# Crystals of space group I4/mmm: band gap, effective electron mass and effective hole mass

Calculations with GLLB-SC, run in GPAW 26.7.0, supplied the band gap, effective electron mass and effective hole mass of the 8 crystals of space group I4/mmm collected in the table below. The crystal structures used here had previously been brought to equilibrium with PBEsol. The mean atomic mass shown alongside follows from the formula alone and is not a calculated result.

| crystal | band gap (eV) | electron mass (mₑ) | mean atomic mass (u) | hole mass (mₑ) |
|---|---|---|---|---|
| Mg2ZnO3 | 4.513 | 0.354 | 27.0 | 0.923 |
| Mg3Br4F2 | 6.779 | 0.444 | 47.8 | 1.461 |
| Ca4Sb2O | 2.094 | 0.255 | 60.0 | 0.330 |
| Ba2SnO4 | 5.205 | 0.463 | 65.3 | 1.841 |
| Bi2SO2 | 2.005 | 0.241 | 96.4 | 0.770 |
| Cs2HgO2 | 4.521 | 0.938 | 99.7 | 1.715 |
| Ba4As2O | 1.905 | 0.306 | 102.2 | 0.422 |
| Pb3Te2S | 0.715 | 0.191 | 151.5 | 0.155 |

As a rule, crystals with a larger band gap here also have a larger effective hole mass, though the pattern is not without exceptions. Mg3Br4F2 and Ba2SnO4 go against the tendency: Mg3Br4F2 has the larger band gap of the two (6.779 eV against 5.205 eV), while its effective hole mass is smaller (1.461 mₑ against 1.841 mₑ).